# A table of band gaps for crystals of 5 elements

We calculated the band gaps of 8 crystals of 5 elements with HSE06, using VASP. The results are shown in the table below. Before these calculations, the crystal structures had been relaxed with PBEsol. The mean atomic mass in the table comes from the formula of each crystal, not from the calculations.

| crystal | structure | band gap (eV) | mean atomic mass (u) |
|---|---|---|---|
| Li4ZrTiSi2O10 | P4mm | 5.09 | 21.3 |
| Sc4Al2GaInN8 | Cmmm | 2.01 | 33.1 |
| MgHf2ZnAl8N12 | Cm | 4.81 | 34.6 |
| NaLiLa2Sn4O12 | Pm | 3.79 | 48.7 |
| Cs2AlInBr2Cl4 | I4/mmm | 3.05 | 70.9 |
| Al2Ga2In4SbAs7 | Amm2 | 0.92 | 81.2 |
| CaYScTe2Se2 | P2/m | 1.30 | 83.9 |
| CsRbSnIBr5 | Imm2 | 1.79 | 95.9 |

As a rule, crystals with a larger band gap have a lower mean atomic mass, though the rule does not hold in every case. We can see an exception when we compare NaLiLa2Sn4O12 with Sc4Al2GaInN8. NaLiLa2Sn4O12 has the larger band gap (3.79 eV against 2.01 eV), and yet its mean atomic mass of 48.7 u is higher than the 33.1 u of Sc4Al2GaInN8. We find another exception in CsRbSnIBr5 and Al2Ga2In4SbAs7. Although the band gap is larger for CsRbSnIBr5 (1.79 eV) than for Al2Ga2In4SbAs7 (0.92 eV), the mean atomic mass of CsRbSnIBr5, 95.9 u, is higher than that of Al2Ga2In4SbAs7, which is 81.2 u. The 3 crystals that contain indium have a mean band gap of 1.99 eV, while the rest have a mean of 3.36 eV. The crystal with the largest band gap is Li4ZrTiSi2O10 (5.09 eV), and the one with the smallest band gap is Al2Ga2In4SbAs7 (0.92 eV).